The table lists shear modulus, minimum optical phonon frequency and longitudinal speed of sound for 10 crystals that contain silicon. All values were calculated with SevenNet-l3i5 in SevenNet.

```
crystal                shear modulus (GPa)  min. optical phonon at Γ (cm⁻¹)  longitudinal speed of sound (km/s)
Si3Pb4C (P3m1)                       11.84                            21.05                                3.06
ZrTiSi3Ge (C2)                       62.76                           113.54                                6.15
NbCoSi (half-Heusler)                33.88                           216.55                                5.86
PtSi4 (Ccce)                         29.60                            80.95                                4.93
BaAl4Si3 (P4/mmm)                     7.82                            39.34                                3.85
LiNi2Si (P6_3/mmc)                   53.28                            89.34                                6.20
Zr2TiWSi4 (Pm)                       67.02                           113.70                                6.06
LuNbSiGeO8 (I-4m2)                   85.69                           112.04                                7.32
Cu3Si4O12 (Im-3)                    139.14                           196.14                                8.99
CoPdPt2Si4 (Pm)                      37.10                            32.02                                4.66
```

Cu3Si4O12 and BaAl4Si3 mark the two ends of the shear modulus range. The value is 139.14 GPa for Cu3Si4O12 and 7.82 GPa for BaAl4Si3. The longitudinal speed of sound and the shear modulus tend to increase together in this table. Compare LiNi2Si with Zr2TiWSi4. The longitudinal speed of sound is 6.20 km/s for LiNi2Si and 6.06 km/s for Zr2TiWSi4. The shear modulus is 53.28 GPa for LiNi2Si and 67.02 GPa for Zr2TiWSi4, so LiNi2Si has the lower shear modulus despite its higher longitudinal speed of sound.